The values below are calculated, not measured. They give the net spin moment per atom and mean nearest-neighbour distance of 7 crystals of four elements, from RPBE runs in SIESTA 5.4.2.

```
crystal      structure  net moment per atom (μB)  mean nearest-neighbour distance (Å)
MnCu2SnS4          I-4                       0.6                               2.3971
AlCoNiIr         F-43m                       0.6                               2.5534
Ti2MnCdO6          R-3                       0.5                               1.9555
AlCoAgIr         F-43m                       0.4                               2.6719
Cs2BaTiS4        P-3m1                       0.1                               3.0095
Zr3CoPd2Ge3       Amm2                       0.1                               2.6082
Rb4CuPBr3        P-6m2                       0.0                               3.1928
```

Crystals with a larger net spin moment per atom mostly have a smaller mean nearest-neighbour distance. There are exceptions. Among the departures from this tendency is AlCoNiIr. Its net spin moment per atom of 0.6 μB exceeds the 0.5 μB of Ti2MnCdO6, whereas its mean nearest-neighbour distance (2.5534 Å) is larger than the 1.9555 Å found for Ti2MnCdO6. A calculated result does not mean the crystal can be made. Some of the crystals here are known only on paper.